# Crystals that contain arsenic: bulk modulus, estimated Vickers hardness and elastic constant C11

The table lists the bulk modulus, estimated Vickers hardness and elastic constant C11 of 13 crystals that contain arsenic, calculated with r2SCAN+D3(BJ) in VASP.

\begin{tabular}{lrrr}
\hline
crystal & bulk modulus (GPa) & estimated Vickers hardness (GPa) & C11 (GPa) \\
\hline
BAs (zinc blende) & 144 & 21.1 & 294 \\
Ga2AsP (P-4m2) & 80 & 8.0 & 168 \\
AlAs (Pa-3) & 77 & 7.7 & 142 \\
AlGaInAs3 (P3m1) & 70 & 5.9 & 128 \\
Al2SbAs (P-4m2) & 67 & 5.8 & 125 \\
Al4As3P (P-43m) & 83 & 7.1 & 125 \\
GaAs (zinc blende) & 76 & 7.2 & 120 \\
AlAs (zinc blende) & 79 & 6.9 & 120 \\
In2AsP (P-4m2) & 66 & 4.9 & 116 \\
GaInAs2 (P3m1) & 64 & 5.3 & 113 \\
InAs (wurtzite) & 59 & 4.3 & 101 \\
In2SbAs (P-4m2) & 52 & 3.7 & 89 \\
InAs (zinc blende) & 60 & 4.4 & 85 \\
\hline
\end{tabular}

A tendency is seen for the estimated Vickers hardness to be higher where the bulk modulus is higher. An exception to this tendency is Al4As3P: its bulk modulus is higher than that of AlAs (Pa-3) (83 GPa against 77 GPa), yet its estimated Vickers hardness is lower (7.1 GPa against 7.7 GPa). Another exception is given by AlAs (zinc blende) and GaAs. Although the bulk modulus of AlAs (zinc blende) is higher than that of GaAs (79 GPa against 76 GPa), the estimated Vickers hardness of AlAs (zinc blende) is lower (6.9 GPa against 7.2 GPa). The 6 crystals that contain indium have a mean estimated Vickers hardness of 4.8 GPa, the remaining ones a mean of 9.1 GPa. The series BAs 21.1 GPa, AlAs (zinc blende) 6.9 GPa, GaAs 7.2 GPa, InAs (zinc blende) 4.4 GPa differs only in one element, taken from successive periods of the same group. The estimated Vickers hardness changes direction along the series.